Calculated formation energy and mean nearest-neighbour distance of crystals that contain germanium

For 15 crystals that contain germanium, we collect here the formation energy and mean nearest-neighbour distance as calculated with SevenNet-0 using SevenNet 0.13.0. The mean atomic mass is not a calculated result but follows directly from the chemical formula.

| crystal | structure | formation energy (eV/atom) | mean nearest-neighbour distance (Å) | mean atomic mass (u) |
|---|---|---|---|---|
| Si4GeSnO12 | C222 | -2.3680 | 1.65 | 28 |
| Si4GeSnC4 | R3m | 0.2100 | 1.97 | 35 |
| ZrTiGe2O6 | Fm-3m | -1.9640 | 2.13 | 38 |
| Zr2GeO6 | I4/mmm | -2.5190 | 2.18 | 39 |
| Rb2GeF6 | Fm-3m | -2.7403 | 2.12 | 40 |
| Si3Ge2 | C2/m | -0.0157 | 2.39 | 46 |
| Si10GeSn4C | Cm | 0.2174 | 2.30 | 53 |
| CoNi3Si2Ge2 | P4mm | -0.3245 | 2.36 | 55 |
| Zr2Si3Ge | C2 | -0.5788 | 2.65 | 57 |
| ScRuGe2 | Heusler | -0.5296 | 2.74 | 73 |
| GeBiSbS4 | I-4m2 | -0.1726 | 2.73 | 76 |
| Ni3Pt2Si3Ge2 | P3m1 | -0.2233 | 2.40 | 80 |
| Pt2SiGe | P2_1/m | -0.5954 | 2.45 | 123 |
| GeBi2Te4 | I-4m2 | -0.1188 | 3.08 | 143 |
| Pt6SiGe2 | P-6 | -0.4409 | 2.50 | 149 |

Looking down the table, the crystals with a larger mean nearest-neighbour distance mostly show a higher mean atomic mass as well. Still, there are departures from the trend, such as Zr2Si3Ge and Ni3Pt2Si3Ge2. Here Zr2Si3Ge has the larger mean nearest-neighbour distance, at 2.65 Å against 2.40 Å, while its mean atomic mass is lower, at 57 u against 80 u.